The table below lists the density of states near the Fermi level and Fermi velocity of 13 crystals that contain iridium, all calculated with PBEsol in FLEUR.

| crystal | structure | DOS within 0.2 eV of the Fermi level (states/eV per atom) | mean Fermi velocity (×10⁵ m/s) |
|---|---|---|---|
| NiIrSi | half-Heusler | 0.81 | 3.6 |
| AuIr | CsCl type | 1.50 | 3.8 |
| NiIr3 | P-6m2 | 1.37 | 3.4 |
| CuIr | P4/mmm | 1.50 | 3.5 |
| IrMo | Pmma | 0.66 | 5.5 |
| IrRu | WC type | 0.86 | 5.6 |
| IrMo | WC type | 0.76 | 5.9 |
| IrRu | P-3m1 | 0.86 | 5.3 |
| Co2IrMo | P4/mmm | 0.89 | 2.8 |
| AlCuIr | P3m1 | 0.44 | 5.6 |
| HfIr3 | Cu3Au type | 0.68 | 5.1 |
| TiIr | Pmma | 0.85 | 4.1 |
| PtIr | CsCl type | 1.49 | 3.5 |

On the whole, Fermi velocity and density of states near the Fermi level move in opposite directions here: a higher Fermi velocity usually comes with a lower density of states near the Fermi level. The trend does not hold for AuIr and Co2IrMo. AuIr has a higher Fermi velocity than Co2IrMo (3.8 ×10⁵ m/s and 2.8 ×10⁵ m/s). Its density of states near the Fermi level of 1.50 states/eV per atom is still higher than the 0.89 states/eV per atom of Co2IrMo. IrRu (WC type) likewise does not follow the tendency when set against HfIr3. With 5.6 ×10⁵ m/s, its Fermi velocity is higher than the 5.1 ×10⁵ m/s of HfIr3, while its density of states near the Fermi level is higher, at 0.86 states/eV per atom compared with 0.68 states/eV per atom.